## Computed values of work function, mean nearest-neighbour distance and band gap for single layers

The following table gives 10 single layers together with their work function, mean nearest-neighbour distance and band gap, as obtained from AM05 calculations run in SIESTA.

| crystal | work function (eV) | mean nearest-neighbour distance (Å) | band gap (eV) |
|---|---|---|---|
| NbS2 | 6.1 | 2.469 | 0.0 |
| NbSe2 | 5.6 | 2.608 | 0.0 |
| CrNiS2Br2 | 5.4 | 2.342 | 0.0 |
| HfMo2S6 | 5.4 | 2.438 | 0.0 |
| FeCl2 | 5.3 | 2.442 | 0.0 |
| Ta2GeO2 | 5.0 | 2.063 | 0.0 |
| NbTe2 | 5.0 | 2.807 | 0.0 |
| ZrHfTe2Se2 | 4.8 | 2.732 | 0.0 |
| Mo2GeO2 | 4.7 | 1.991 | 0.0 |
| Zr2HfPtTe8 | 4.6 | 2.811 | 0.0 |

The mean nearest-neighbour distance is largest for Zr2HfPtTe8 (2.811 Å) and smallest for Mo2GeO2 (1.991 Å). The work function and the mean nearest-neighbour distance seem to vary independently in this set of crystals, with no clear pattern linking them.